The following table gathers calculated density of states near the Fermi level and work function for 6 sheets that contain selenium. The calculations were performed in VASP at the LDA level. The crystal structures had previously been relaxed with r2SCAN.

```
crystal    DOS within 0.2 eV of the Fermi level (states/eV per atom)  work function (eV)
NbTeSe                                                         0.983                5.46
TaTeSe                                                         0.909                5.35
Ti4Te5Se3                                                      0.441                5.23
Ti2Se3S                                                        0.281                5.65
Zr4Te5Se3                                                      0.246                5.13
Hf4Te5Se3                                                      0.219                5.01
```

The density of states near the Fermi level ranges from 0.219 states/eV per atom for Hf4Te5Se3 to 0.983 states/eV per atom for NbTeSe. On the whole, crystals with a larger work function also have a higher density of states near the Fermi level, though the tendency is not without exceptions. Compare Ti2Se3S with TaTeSe: the work function is larger for Ti2Se3S (5.65 eV, against 5.35 eV), whereas the density of states near the Fermi level is lower (0.281 states/eV per atom, against 0.909 states/eV per atom).